### Effective electron mass, lattice parameter a and Young's modulus across crystals of space group Fm-3m

This page collects 7 crystals of space group Fm-3m together with their effective electron mass, lattice parameter a and Young's modulus, which we calculated with WC using SIESTA.

```
crystal    electron mass (mₑ)   a (Å)  Young's modulus (GPa)
KLaTi2O6                0.536   7.773                 294.02
BaSrHf2O6               0.451   8.258                 274.76
Ba2ZrSnO6               0.442   8.339                 238.29
Sr2TiPbO6               0.366   8.139                 183.37
Ba2TiPbO6               0.358   8.272                 223.80
Ca6Sb2AsN               0.214  10.200                  83.72
Ca6SbAsN2               0.190   9.525                 130.87
```

Of all the crystals in the table, KLaTi2O6 has the largest effective electron mass at 0.536 mₑ, while Ca6SbAsN2 has the smallest at 0.190 mₑ. On the whole, the Young's modulus follows the effective electron mass: where the effective electron mass is larger, the Young's modulus tends to be higher too. One exception to this is Sr2TiPbO6, which has a larger effective electron mass than Ba2TiPbO6 (0.366 mₑ against 0.358 mₑ), yet its Young's modulus of 183.37 GPa is lower than the 223.80 GPa of Ba2TiPbO6.